All values in the table are calculated results: the mean nearest-neighbour distance and density of 14 crystals of space group Pm, obtained with PBEsol in GPAW.

<table>
<tr><th>crystal</th><th>mean nearest-neighbour distance (Å)</th><th>density (g/cm³)</th></tr>
<tr><td>Si10GeSn</td><td>2.38</td><td>3.066</td></tr>
<tr><td>Hg4SeS3</td><td>2.56</td><td>7.669</td></tr>
<tr><td>Zn4SeS3</td><td>2.33</td><td>4.536</td></tr>
<tr><td>Zr2HfTiO8</td><td>1.93</td><td>3.767</td></tr>
<tr><td>Zn3Ag3GeSn</td><td>2.71</td><td>8.594</td></tr>
<tr><td>Ge2TeSe</td><td>2.68</td><td>6.046</td></tr>
<tr><td>CoNi3SiGe3</td><td>2.31</td><td>7.858</td></tr>
<tr><td>Zr3HfSe8</td><td>2.68</td><td>6.665</td></tr>
<tr><td>Fe4CoNi</td><td>2.42</td><td>8.530</td></tr>
<tr><td>Zr2Si3GeN8</td><td>1.80</td><td>4.189</td></tr>
<tr><td>AlAuIr3B7</td><td>2.00</td><td>11.506</td></tr>
<tr><td>Cs4Sn4BrCl11</td><td>2.83</td><td>3.928</td></tr>
<tr><td>SiGe</td><td>2.39</td><td>3.900</td></tr>
<tr><td>NiPt3Si4</td><td>2.37</td><td>11.049</td></tr>
</table>

In this table we could not see any clear relation between the density and the mean nearest-neighbour distance. The density ranges from 3.066 g/cm³ for Si10GeSn up to 11.506 g/cm³ for AlAuIr3B7. The 3 crystals that contain nickel have a mean density of 9.146 g/cm³, compared with 5.806 g/cm³ for the others. It is worth remembering that some of these crystals exist only on paper, and calculations of this kind do not show which ones can be made.